## Crystals that contain indium: minimum optical phonon frequency and volume per atom

Here we collect 13 crystals that contain indium. For each one the table gives the minimum optical phonon frequency and volume per atom, calculated with PBE using VASP.

| crystal | min. optical phonon at Γ (cm⁻¹) | volume per atom (Å³) |
|---|---|---|
| LiInTl2F6 (Fm-3m) | 46.02 | 15.682 |
| In4SeS5 (C2) | 53.80 | 23.542 |
| GaIn3N4 (P-43m) | 117.89 | 14.929 |
| GaIn3P4 (P-43m) | 65.99 | 24.951 |
| Al2Ga2InAs5 (R3m) | 38.05 | 24.785 |
| ScAlIn2O4 (P-3m1) | 38.89 | 13.490 |
| InAgSn (half-Heusler) | 62.47 | 27.152 |
| In2CdS4 (spinel) | 51.25 | 23.906 |
| NaIn2 (P6/mmm) | 36.45 | 27.203 |
| ZnIn (WC type) | 73.14 | 22.276 |
| In3SbAs2 (P3m1) | 36.08 | 31.892 |
| AlGa3In2Sb6 (P3m1) | 24.64 | 32.208 |
| GaInO3 (R-3) | 125.51 | 11.626 |

Crystals with a higher minimum optical phonon frequency tend to have a smaller volume per atom, though not in every case. The tendency does not hold for GaIn3P4 and ScAlIn2O4. The minimum optical phonon frequency of GaIn3P4 is 65.99 cm⁻¹ and that of ScAlIn2O4 is 38.89 cm⁻¹, but the volume per atom of GaIn3P4 (24.951 Å³) is larger than that of ScAlIn2O4 (13.490 Å³). The highest minimum optical phonon frequency in the table belongs to GaInO3 (125.51 cm⁻¹). The lowest minimum optical phonon frequency belongs to AlGa3In2Sb6 (24.64 cm⁻¹). Crystals that contain aluminium (3 of them) have a mean minimum optical phonon frequency of 33.86 cm⁻¹, whereas the other crystals average 66.86 cm⁻¹.